The density and Debye temperature of 7 crystals of space group P2/m were computed with MACE-MPA-0 in MACE. The table collects the results.

| crystal | density (g/cm³) | elastic Debye temperature (K) |
|---|---|---|
| TiNbV2O8 | 4.61 | 552 |
| Y2Sc2AlInN6 | 5.49 | 633 |
| HfZn4SnO8 | 6.73 | 424 |
| ZrHf3O8 | 8.10 | 493 |
| MnFe2Ni3 | 8.21 | 473 |
| Ni3Cu2Ag3Sn4 | 8.55 | 183 |
| TaWMo2 | 14.12 | 377 |

The density ranges from 4.61 g/cm³ for TiNbV2O8 to 14.12 g/cm³ for TaWMo2. The Debye temperature tends to fall as the density rises. An exception is Y2Sc2AlInN6. Its density is higher than that of TiNbV2O8 (5.49 g/cm³ against 4.61 g/cm³), but its Debye temperature is higher: 633 K against 552 K.